Crystals of space group Pbcn compared by lattice parameter c and density

This table covers 6 crystals of space group Pbcn and gives lattice parameter c and density for each. The values come from WC calculations run in SIESTA 5.4.2.

<table>
<tr><th>crystal</th><th>c (Å)</th><th>density (g/cm³)</th></tr>
<tr><td>GeO2</td><td>4.83</td><td>6.1</td></tr>
<tr><td>Ta2C</td><td>5.37</td><td>15.2</td></tr>
<tr><td>W2C</td><td>5.21</td><td>16.9</td></tr>
<tr><td>MgH2</td><td>4.91</td><td>1.5</td></tr>
<tr><td>TaAlO4</td><td>4.77</td><td>7.5</td></tr>
<tr><td>Mo2C</td><td>5.20</td><td>9.2</td></tr>
</table>

Crystals with a larger lattice parameter c tend to have a higher density. One exception is MgH2. Its lattice parameter c is larger than that of TaAlO4, 4.91 Å against 4.77 Å. Yet its density is lower, 1.5 g/cm³ against 7.5 g/cm³.